**The formation energy and band gap of crystals of space group Cm**

The calculations cover 12 crystals of space group Cm. They were run with PBE in Quantum ESPRESSO. The table collects the resulting formation energy and band gap. The mean atomic mass follows from the formula, not from the calculations.

```
crystal,formation energy (eV/atom),mean atomic mass (u),band gap (eV)
Mg3ZnO4,-2.3258,25.29,2.54
HfIn2GeO7,-2.0710,53.89,2.42
Al6PN5,-1.0768,21.91,0.60
YAl2Ga2N5,-0.7104,35.24,1.87
Ga4In4As3P5,-0.2898,69.86,0.28
TaW5N6,-0.2706,98.68,0.00
Ge2BiSbTe5,-0.0894,123.78,0.35
YAl2InAs4N8,-0.0679,41.84,0.00
Ga6SbAs3N2,-0.0514,66.07,0.00
Si4SnC5,-0.0064,29.11,1.05
Ni5Cu,0.0427,59.50,0.00
Co2CuRu,0.2123,70.62,0.00
```

Split the table into two groups. The 3 crystals that contain arsenic average 0.09 eV in band gap. The rest average 0.98 eV. A larger band gap usually means a lower formation energy in this table. The link is a tendency, not an exact one. Compare Si4SnC5 with TaW5N6. The band gap of Si4SnC5 is larger, 1.05 eV against 0.00 eV. But the formation energy of Si4SnC5 is higher, -0.0064 eV/atom against -0.2706 eV/atom. PBE tends to give band gaps below the measured values.